Using Quantum ESPRESSO, the band gaps of 15 crystals that contain aluminium were calculated with PW91. The results are tabulated below. Structural relaxation had been carried out separately, with PBEsol, prior to these calculations. No calculation is involved in the mean atomic mass, which is fixed by the formula. Some of these crystals exist only on paper, and whether all of them can be made is not shown by calculations of this kind.

<table>
<tr><th>crystal</th><th>band gap (eV)</th><th>mean atomic mass (u)</th></tr>
<tr><td>AlN (wurtzite)</td><td>4.186</td><td>20.49</td></tr>
<tr><td>LaAlO3 (R-3c)</td><td>4.073</td><td>42.78</td></tr>
<tr><td>ScAlN2 (P3m1)</td><td>3.294</td><td>24.99</td></tr>
<tr><td>MgHfAl2O6 (P4/mmm)</td><td>2.279</td><td>35.28</td></tr>
<tr><td>Sc2Al3GaN6 (Cm)</td><td>1.517</td><td>27.05</td></tr>
<tr><td>Sc2Al2InN5 (Immm)</td><td>1.435</td><td>32.87</td></tr>
<tr><td>Al5As3P2 (Imm2)</td><td>1.422</td><td>42.16</td></tr>
<tr><td>InAlN2 (Cm)</td><td>1.220</td><td>42.45</td></tr>
<tr><td>AlGaIn2N4 (I-4)</td><td>0.971</td><td>47.80</td></tr>
<tr><td>AlIn3N4 (Pm)</td><td>0.438</td><td>53.43</td></tr>
<tr><td>AlIn3Sb4 (P3m1)</td><td>0.000</td><td>107.31</td></tr>
<tr><td>Al2Ni2CuRu (P-4m2)</td><td>0.000</td><td>55.99</td></tr>
<tr><td>HfAl2 (I4/mmm)</td><td>0.000</td><td>77.48</td></tr>
<tr><td>AlTlPt4P3I3 (P3m1)</td><td>0.000</td><td>123.78</td></tr>
<tr><td>NbAl10Mo (R-3)</td><td>0.000</td><td>38.22</td></tr>
</table>

- A similar mean atomic mass, 42.78 u for LaAlO3 and 42.45 u for InAlN2, is accompanied by a clearly different band gap: 4.073 eV and 1.220 eV respectively.
- In general, the band gap is smaller where the mean atomic mass is higher.
- Not all crystals follow this pattern. For LaAlO3, the mean atomic mass is 42.78 u and thus higher than the 32.87 u of Sc2Al2InN5, while the band gap of LaAlO3 (4.073 eV) is larger than that of Sc2Al2InN5 (1.435 eV).